## Net spin moment per atom and density for crystals of space group R-3

Each of the 8 crystals of space group R-3 below appears with its net spin moment per atom and density, computed with PBE in Quantum ESPRESSO 7.5.

| crystal | net moment per atom (μB) | density (g/cm³) |
|---|---|---|
| MgCoO3 | 0.20 | 4.52 |
| ScFeO3 | 0.00 | 4.44 |
| FeCo3S8 | 0.25 | 4.95 |
| Ti2MnCdO6 | 0.50 | 5.14 |
| NbCu2BiO6 | 0.20 | 6.63 |
| Cs2LiOs2O6 | 0.05 | 4.21 |
| MnWF6 | 0.38 | 4.44 |
| InFeO3 | 0.00 | 6.18 |

In this set of crystals, the density does not follow the net spin moment per atom in any clear way. Of all entries, NbCu2BiO6 has the highest density (6.63 g/cm³) and Cs2LiOs2O6 the lowest (4.21 g/cm³).